**Table of elastic constant C44, elastic constant C12, Young's modulus and elastic constant C11 for crystals of two elements**

The values in the table are computed ones: the elastic constant C44, elastic constant C12, Young's modulus and elastic constant C11 of 12 crystals of two elements, from rVV10 runs in Quantum ESPRESSO 7.5.

| crystal | C44 (GPa) | C12 (GPa) | Young's modulus (GPa) | C11 (GPa) |
|---|---|---|---|---|
| ZrN (rock salt) | 113.5 | 112.0 | 354.4 | 501.2 |
| AlN (P-6m2) | 23.0 | 239.2 | 123.6 | 415.8 |
| ScN (rock salt) | 165.0 | 104.2 | 368.9 | 386.6 |
| AlRh (CsCl type) | 105.7 | 142.2 | 227.9 | 275.7 |
| ZrSi (rock salt) | 23.1 | 35.4 | 121.7 | 259.6 |
| InN (rock salt) | 114.0 | 106.4 | 228.9 | 239.2 |
| MoSe2 (P6_3/mmc) | 14.5 | 41.2 | 78.2 | 161.6 |
| MgS (zinc blende) | 30.5 | 50.3 | 53.8 | 71.6 |
| CdS (zinc blende) | 23.6 | 50.7 | 42.9 | 67.6 |
| LaMg (CsCl type) | 36.6 | 30.2 | 54.0 | 49.4 |
| Li3Sb (Fm-3m) | 45.9 | 25.4 | 58.9 | 44.4 |
| Li3Bi (Fm-3m) | 39.4 | 23.4 | 49.9 | 38.5 |

The elastic constant C11 and the elastic constant C12 broadly move together here. Where the elastic constant C11 is higher, the elastic constant C12 is mostly higher too. An example that breaks the trend is ZrSi, which has a higher elastic constant C11 than CdS (259.6 GPa and 67.6 GPa) but an elastic constant C12 that is lower (35.4 GPa and 50.7 GPa).